**A table of formation energy and net spin moment per atom for crystals that contain iron**

What the table holds is the formation energy and net spin moment per atom of 8 crystals that contain iron, and every value comes from a PBEsol calculation run in GPAW 26.7.0.

```
crystal       structure  formation energy (eV/atom)  net moment per atom (μB)
Ba2FeTe3            P-6                       −0.64                       0.7
Ba3FeN3          P6_3/m                       −0.63                       0.0
Al2Fe6Si3Sn        P3m1                       −0.30                       0.7
Sc2MnFeO6           R-3                       −2.44                       0.7
Fe3Co2Pt          P-3m1                        0.00                       2.0
Fe3RuW2            Ama2                        0.01                       0.4
YFeAsO           P4/nmm                       −1.89                       0.1
BaSrFe4P3Br3       Amm2                       −0.64                       0.8
```

Of all the crystals here, Fe3Co2Pt gives the largest net spin moment per atom, 2.0 μB, and Ba3FeN3 the smallest net spin moment per atom, 0.0 μB. As for formation energy and net spin moment per atom, I can't see a clear link between them in these numbers.